**Results for crystals that contain rubidium: shear modulus, elastic constant C12, Debye temperature and volume per atom**

The table lists the shear modulus, elastic constant C12, Debye temperature and volume per atom of 10 crystals that contain rubidium. All values were calculated with PBE in GPAW 26.7.0.

| crystal | shear modulus (GPa) | C12 (GPa) | elastic Debye temperature (K) | volume per atom (Å³) |
|---|---|---|---|---|
| RbI (CsCl type) | 5.59 | 4 | 111.55 | 45.22 |
| RbSnBr3 (cubic perovskite) | 8.08 | 7 | 144.51 | 40.65 |
| CsRbAu2 (Heusler) | 6.09 | 7 | 94.65 | 39.67 |
| Rb2SnBr6 (Fm-3m) | 4.59 | 7 | 109.02 | 36.91 |
| RbHgBr3 (cubic perovskite) | 8.04 | 16 | 130.50 | 36.06 |
| Rb2Na2PBr (P4mm) | 7.11 | 2 | 167.29 | 34.06 |
| RbCl (CsCl type) | 8.72 | 6 | 174.12 | 31.87 |
| RbKSn2O3 (R-3m) | 18.28 | 20 | 241.41 | 23.58 |
| Rb2SnF6 (P-3m1) | 8.97 | 17 | 187.58 | 18.21 |
| RbMnF3 (cubic perovskite) | 25.78 | 42 | 331.89 | 16.03 |

Of all crystals in the table, RbMnF3 has the highest elastic constant C12, at 42 GPa. The lowest elastic constant C12 belongs to Rb2Na2PBr, at 2 GPa. The table shows a link between the two properties. A higher shear modulus mostly comes with a higher elastic constant C12.

The tendency fails for Rb2Na2PBr and Rb2SnBr6. Of the two, Rb2Na2PBr has the higher shear modulus, with 7.11 GPa against 4.59 GPa. But the elastic constant C12 of Rb2Na2PBr is lower: 2 GPa against 7 GPa. The same holds for RbCl and CsRbAu2. The shear modulus of RbCl is 8.72 GPa, and that of CsRbAu2 is 6.09 GPa. So RbCl has the higher shear modulus. But the elastic constant C12 of RbCl is lower, with 6 GPa against 7 GPa. Densities from PBE are usually slightly too low. This is because the volumes are slightly larger than measured.